# Crystals of space group Fmmm: density and volume per atom

Calculations with PET-OMAD-S in UPET gave the density and volume per atom of 12 crystals of space group Fmmm, which are listed in the table. Mean atomic masses were taken from the formulas, not from the calculations.

```
crystal   density (g/cm³)  mean atomic mass (u)  volume per atom (Å³)
AgSi4               4.210                 44.04                17.371
CaGa4               5.399                 63.79                19.619
HgSi4               5.603                 62.59                18.547
SrGa4               5.924                 73.30                20.546
GaInTeSe            6.074                 97.78                26.730
TiMoSi              6.555                 57.30                14.516
GeSn                6.969                 95.67                22.795
ZrMoSi              7.407                 71.75                16.087
TiMo2               8.636                 79.92                15.368
In3Ru2Pb            9.757                125.63                21.381
HfMoSi             10.546                100.84                15.879
AlW2               14.279                131.55                15.299
```

In most pairs of crystals, the one with the higher density also had the higher mean atomic mass. An example that did not follow was ZrMoSi against GaInTeSe. The density was 7.407 g/cm³ for ZrMoSi and 6.074 g/cm³ for GaInTeSe, yet the mean atomic mass of ZrMoSi (71.75 u) was lower than that of GaInTeSe (97.78 u). GaInTeSe is the less dense of the two although its atoms are heavier. The reason is that they take up more room, with a volume per atom of 26.730 Å³ against 16.087 Å³ for ZrMoSi.